The lattice parameter b and density of states near the Fermi level of crystals of space group P2/m

The table lists the lattice parameter b and density of states near the Fermi level of 16 crystals of space group P2/m, calculated with rev-vdW-DF2 in CP2K. Of the listed quantities, the mean atomic mass is the one that does not depend on the calculations, since the formula determines it.

| crystal | b (Å) | mean atomic mass (u) | DOS within 0.2 eV of the Fermi level (states/eV per atom) |
|---|---|---|---|
| NbAlP2Cl2 | 3.038 | 42 | 0.4 |
| Ti2NbMoN4 | 3.032 | 43 | 0.5 |
| ScNbS4 | 3.520 | 44 | 0.1 |
| NbAlAs2Cl2 | 3.065 | 57 | 0.5 |
| ScTaP2Cl2 | 3.294 | 60 | 0.3 |
| TaSnS4 | 3.565 | 71 | 0.4 |
| TaPtS4 | 3.510 | 84 | 0.6 |
| PtReS4 | 3.344 | 85 | 0.5 |
| ScTaSb2Cl2 | 3.194 | 90 | 0.4 |
| HfTaSe4 | 3.602 | 113 | 0.4 |
| HfMoTe2Se2 | 3.648 | 115 | 0.7 |
| TaPtSe4 | 3.665 | 115 | 0.5 |
| PtWSe4 | 3.570 | 116 | 0.5 |
| ScTaBi2Cl2 | 3.262 | 119 | 0.5 |
| InCuAu2Sn4 | 4.463 | 131 | 0.4 |
| AgW3 | 4.534 | 165 | 0.6 |

The lattice parameter b ranges from 3.032 Å for Ti2NbMoN4 to 4.534 Å for AgW3. As a tendency, a larger lattice parameter b goes with a higher mean atomic mass. A few crystals may depart from it. Compare ScNbS4 with ScTaSb2Cl2: the lattice parameter b is larger for ScNbS4 (3.520 Å) than for ScTaSb2Cl2 (3.194 Å), while the mean atomic mass of ScNbS4 (44 u) is lower than that of ScTaSb2Cl2 (90 u). This is an exception to the tendency. Among the crystals, 5 contain chlorine. Their mean lattice parameter b is 3.171 Å, while the other crystals have a mean of 3.678 Å.